Lattice parameter a, minimum direct gap and effective electron mass in a set of crystals of space group Imm2 that contain sulfur

For 8 crystals of space group Imm2 that contain sulfur we calculated the lattice parameter a, minimum direct gap and effective electron mass with LDA, using SIESTA, and the results are collected in the following table. The column with the mean atomic mass needs no calculation, since the formula fixes it.

| crystal | a (Å) | mean atomic mass (u) | minimum direct gap (eV) | electron mass (mₑ) |
|---|---|---|---|---|
| WMoTe3S | 3.409 | 116 | 0.48 | 0.53 |
| Cd5TeSe2S2 | 4.262 | 91 | 0.34 | 0.06 |
| Zn5TeSe3S | 4.007 | 72 | 1.12 | 0.10 |
| Zn5TeSe2S2 | 3.961 | 68 | 0.96 | 0.11 |
| Zn7SeS6 | 3.770 | 52 | 2.04 | 0.16 |
| Mg3TeSeS | 4.269 | 52 | 2.12 | 0.20 |
| Mg5TeSe2S2 | 4.185 | 47 | 1.84 | 0.19 |
| Mg3Se2S | 4.121 | 44 | 2.71 | 0.20 |

Of the crystals in the table, Mg3Se2S has the largest minimum direct gap, at 2.71 eV, and Cd5TeSe2S2 has the smallest minimum direct gap, at 0.34 eV. The minimum direct gap and the mean atomic mass mostly move in opposite directions here. Mg3TeSeS and Mg5TeSe2S2 go against this. Although Mg3TeSeS has the larger minimum direct gap of the two, 2.12 eV against 1.84 eV, its mean atomic mass is higher, 52 u against 47 u.